# Exercise: comparing substitution energy and distance to the site's neighbours across point defects in crystals that contain tin

The values in the table are not measured but calculated: substitution energy and distance to the site's neighbours for 14 point defects in crystals that contain tin, obtained with r2SCAN in the unnamed plane-wave code.

```json
[
  {"crystal": "Si2Ge2SnC", "crystal structure": "Cm", "defect": "P-doped, cell of 36 atoms", "substitution energy (eV)": -2.5, "mean distance to neighbours (Å)": 2.45},
  {"crystal": "SnGeSiC", "crystal structure": "R3m", "defect": "P-doped, cell of 28 atoms", "substitution energy (eV)": -0.8, "mean distance to neighbours (Å)": 2.25},
  {"crystal": "CdAg2SnSe2S2", "crystal structure": "Fmm2", "defect": "O-doped, cell of 32 atoms", "substitution energy (eV)": -0.5, "mean distance to neighbours (Å)": 2.25},
  {"crystal": "In2Ag9Sn", "crystal structure": "P2/m", "defect": "Mg-doped, cell of 24 atoms", "substitution energy (eV)": -0.4, "mean distance to neighbours (Å)": 2.98},
  {"crystal": "Ti2Sn", "crystal structure": "P6_3/mmc", "defect": "Sb-doped, cell of 36 atoms", "substitution energy (eV)": -0.1, "mean distance to neighbours (Å)": 2.92},
  {"crystal": "TaSn2", "crystal structure": "I4/mcm", "defect": "Ga-doped, cell of 24 atoms", "substitution energy (eV)": -0.1, "mean distance to neighbours (Å)": 3.37},
  {"crystal": "IrSn2", "crystal structure": "fluorite", "defect": "In-doped, cell of 24 atoms", "substitution energy (eV)": 0.0, "mean distance to neighbours (Å)": 2.79},
  {"crystal": "InNi3Sn2", "crystal structure": "P6/mmm", "defect": "Ga-doped, cell of 36 atoms", "substitution energy (eV)": 0.0, "mean distance to neighbours (Å)": 2.55},
  {"crystal": "SiSn", "crystal structure": "Cm", "defect": "P-doped, cell of 32 atoms", "substitution energy (eV)": 0.3, "mean distance to neighbours (Å)": 2.59},
  {"crystal": "GeSn", "crystal structure": "P-3m1", "defect": "P-doped, cell of 36 atoms", "substitution energy (eV)": 0.6, "mean distance to neighbours (Å)": 2.56},
  {"crystal": "Cu2ZnSnS4", "crystal structure": "Pmn2_1", "defect": "Ga-doped, cell of 32 atoms", "substitution energy (eV)": 1.0, "mean distance to neighbours (Å)": 2.30},
  {"crystal": "Sn", "crystal structure": "diamond", "defect": "Te-doped, cell of 32 atoms", "substitution energy (eV)": 1.0, "mean distance to neighbours (Å)": 3.01},
  {"crystal": "SiGe4Sn3", "crystal structure": "P-43m", "defect": "B-doped, cell of 32 atoms", "substitution energy (eV)": 1.1, "mean distance to neighbours (Å)": 2.16},
  {"crystal": "SnO2", "crystal structure": "Pa-3", "defect": "Te-doped, cell of 24 atoms", "substitution energy (eV)": 3.3, "mean distance to neighbours (Å)": 2.17}
]
```

The largest distance to the site's neighbours in the table is that of Ga-doped TaSn2, at 3.37 Å. At the other end stands B-doped SiGe4Sn3, with 2.16 Å. The substitution energy does not follow the distance to the site's neighbours in any clear way for these crystals. The 4 crystals that contain germanium have a mean distance to the site's neighbours of 2.35 Å. The others have a mean of 2.69 Å.

All defects here are neutral. Their energies refer to atoms exchanged with the pure elements.